We calculated the band gaps of 16 crystals of space group I-4. The method was PBEsol, and the program was GPAW. The results are in the table. A prior relaxation with PBE supplied the crystal structures. No calculation was needed for the mean atomic mass. The formula fixed it.

| crystal | band gap (eV) | mean atomic mass (u) |
|---|---|---|
| BeSO4 | 6.93 | 17.51 |
| BaSrHfSnO6 | 3.68 | 61.81 |
| LaScNb2O8 | 3.42 | 41.47 |
| ZrHfTi2O8 | 3.14 | 41.12 |
| ZrHfSn2O8 | 2.90 | 52.93 |
| SrCaZrTiO6 | 2.76 | 36.28 |
| Mg2SiSnN4 | 2.04 | 31.43 |
| Hf5SiN8 | 1.73 | 73.76 |
| HfAg2PbSe4 | 1.26 | 114.66 |
| Cu2HgSiS4 | 0.53 | 60.50 |
| BaSrSnPbO6 | 0.47 | 64.69 |
| Ag2SnPbSe4 | 0.43 | 107.19 |
| MgCu2SnTe4 | 0.00 | 97.56 |
| MgCu2PbTe4 | 0.00 | 108.62 |
| Cu2HgSiSe4 | 0.00 | 83.96 |
| Cu2HgSiTe4 | 0.00 | 108.27 |

Mean atomic mass and band gap tended to move in opposite directions. A higher mean atomic mass usually came with a smaller band gap. The tendency failed for BaSrHfSnO6 and Mg2SiSnN4. BaSrHfSnO6 had a higher mean atomic mass (61.81 u against 31.43 u). But its band gap of 3.68 eV was larger than the 2.04 eV of Mg2SiSnN4. A calculation of this kind says nothing on whether a crystal can be made. Some of these are known only on paper.